# Distance to the site's neighbours, change in volume per atom and density of states near the Fermi level, point defects in crystals that contain platinum

Below are distance to the site's neighbours, change in volume per atom and density of states near the Fermi level of 10 point defects in crystals that contain platinum. All values were calculated with PBEsol in the unnamed code.

```
crystal      crystal structure                      defect  mean distance to neighbours (Å)  change in volume (%)  DOS within 0.4 eV of the Fermi level (states/eV per atom)
Ti2NiPtSi2              Pmn2_1  Ag-doped, cell of 24 atoms                            2.716                   0.7                                                        0.5
MgPt5P                  P4/mmm   S-doped, cell of 28 atoms                            2.438                   0.2                                                        0.4
CoPtO2                    R-3m                      25% Ag                            2.094                   1.7                                                        0.3
MnPt5P                  P4/mmm  Ag-doped, cell of 28 atoms                            2.545                   0.5                                                        0.4
Nb3Pt                    Pm-3n   W-doped, cell of 32 atoms                            2.963                  -0.4                                                        1.1
PtSe                  P4_2/mmc  Sb-doped, cell of 32 atoms                            2.528                   1.1                                                        0.4
Pt3Sn4                    R-3m                    6.25% Pb                            2.935                   0.7                                                        0.3
Co2PdPtSi4                  Pm  Au-doped, cell of 32 atoms                            2.619                   2.2                                                        0.3
Ba2SrPt3Sb3                R32  Cd-doped, cell of 36 atoms                            2.705                  -0.4                                                        0.5
Pt2WMo                    Pmm2  Cr-doped, cell of 32 atoms                            2.738                  -0.7                                                        0.7
```

A higher density of states near the Fermi level generally goes with a smaller change in volume per atom here, though not in every case. Ag-doped Ti2NiPtSi2 and S-doped MgPt5P go against this: Ag-doped Ti2NiPtSi2 has the higher density of states near the Fermi level (0.5 states/eV per atom against 0.4 states/eV per atom) but the larger change in volume per atom (0.7 % against 0.2 %). Change in volume per atom spans from -0.7 % for Cr-doped Pt2WMo to 2.2 % for Au-doped Co2PdPtSi4.